For 18 crystals of two elements, we calculated the maximum atomic spin moments with PBEsol in FLEUR, and the results are collected below. For the structures, we used geometries relaxed with LDA. No calculation is needed for the mean atomic mass, which is fixed by the chemical formula.

```
crystal,max. spin moment of an atom (μB),mean atomic mass (u)
Co2Pd (CdI2 type),1.790,74.8
FeIr (R-3m),2.336,124.0
Gd2O3 (P-3m1),6.880,72.5
CrCl2 (Pnn2),3.305,41.0
CoPd (R-3m),1.907,82.7
Fe4P (Pm-3m),3.076,50.9
CoAg (WC type),1.759,83.4
ErCd (CsCl type),2.385,139.8
GdN (rock salt),6.909,85.6
MnSe (I-4m2),3.773,67.0
MnFe (CsCl type),1.603,55.4
CoIr (R-3m),1.426,125.6
Ni6Pt (C2/m),0.694,78.2
TmHg (CsCl type),1.280,184.8
Fe4N (Pm-3m),2.821,47.5
NiPt (WC type),0.797,126.9
GdSb (rock salt),6.955,139.5
EuGe2 (P6/mmm),6.642,99.1
```

Knowing the maximum atomic spin moment of a crystal in this table tells one little about its mean atomic mass. The mean maximum atomic spin moment is 6.915 μB for the 3 crystals that contain gadolinium and 2.373 μB for all the others.